## Values of maximum shift of a host atom and maximum gap near the Fermi level in point defects in crystals that contain calcium

Calculations with r2SCAN in VASP supplied the maximum shift of a host atom and maximum gap near the Fermi level of the 11 point defects in crystals that contain calcium shown in the table.

```
crystal      crystal structure                                             defect  max. shift of a host atom (Å)  max. gap near the Fermi level (eV)
CaH2CClO3                 C2/m                       Ca vacancy, cell of 31 atoms                            0.9                               4.073
CaF2                  fluorite                   H interstitial, cell of 25 atoms                            0.0                               3.963
CaSiO3                     P-1          O vacancy (site 4 of 9), cell of 29 atoms                            0.1                               3.710
Ca3AsCl3                 Pm-3m                  Cl interstitial, cell of 29 atoms                            0.8                               2.474
CaTeO4                  I4_1/a                  Ca interstitial, cell of 25 atoms                            1.4                               2.473
SrCaTi2O6                I-42m                       Ca vacancy, cell of 39 atoms                            0.2                               2.410
CaMg3H8                   Immm         Mg vacancy (site 2 of 2), cell of 23 atoms                            0.8                               2.312
CaCN2                     R-3m                  Ca interstitial, cell of 33 atoms                            0.7                               1.837
CaWO4                   I4_1/a                   W interstitial, cell of 25 atoms                            0.4                               1.681
Ca2Mg4Bi3As               P3m1  Mg-on-Ca antisite (6-fold site), cell of 30 atoms                            0.1                               0.823
Ca2PbO4                   Pbam                  Cu interstitial, cell of 29 atoms                            0.7                               0.625
```

Knowing the maximum gap near the Fermi level of one of these crystals gives little indication of its maximum shift of a host atom. The maximum gap near the Fermi level hardly distinguishes the Cl interstitial in Ca3AsCl3 from the Ca interstitial in CaTeO4, at 2.474 eV and 2.473 eV, whereas the maximum shift of a host atom differs clearly: 0.8 Å against 1.4 Å. The maximum shift of a host atom ranges from 0.0 Å for the H interstitial in CaF2 to 1.4 Å for the Ca interstitial in CaTeO4.